### Computed substitution energy and change in volume per atom of selected indium-doped crystals

The table below lists the substitution energy and change in volume per atom of 11 indium-doped crystals, all calculated with r2SCAN+D3(BJ) in VASP 6.6.1.

```
crystal    crystal structure                      defect  substitution energy (eV)  change in volume (%)
SnO                   P4/nmm  In-doped, cell of 32 atoms                      0.10                  -1.6
HfSnS4                  P3m1  In-doped, cell of 24 atoms                      4.99                  -0.8
CdPbTe2                  R3m  In-doped, cell of 28 atoms                      0.18                  -0.7
ZrHfTeSe3                 Pm  In-doped, cell of 24 atoms                      3.51                   0.3
TiSnS4                 P-3m1  In-doped, cell of 24 atoms                      3.69                   0.8
ZnSnTe2                  R3m  In-doped, cell of 28 atoms                      0.49                   1.4
HfTiS4                  P3m1  In-doped, cell of 24 atoms                      3.74                   1.5
TiSnSeS3                P3m1  In-doped, cell of 36 atoms                      3.19                   1.5
TiTe2              CdI2 type  In-doped, cell of 27 atoms                      2.33                   2.8
PtSe2              CdI2 type  In-doped, cell of 27 atoms                      0.18                   3.2
WMoTeS3                 P3m1  In-doped, cell of 24 atoms                      4.18                   3.4
```

The substitution energy ranges from 0.10 eV for In-doped SnO up to 4.99 eV for In-doped HfSnS4. Knowing the change in volume per atom of a crystal in this table does not say much about its substitution energy. If the table is split into the 5 crystals that contain sulfur and the remainder, the mean substitution energy is 3.96 eV for the first group and 1.13 eV for the second.

Only neutral defects are considered, and their energies assume that atoms are exchanged with the pure elements.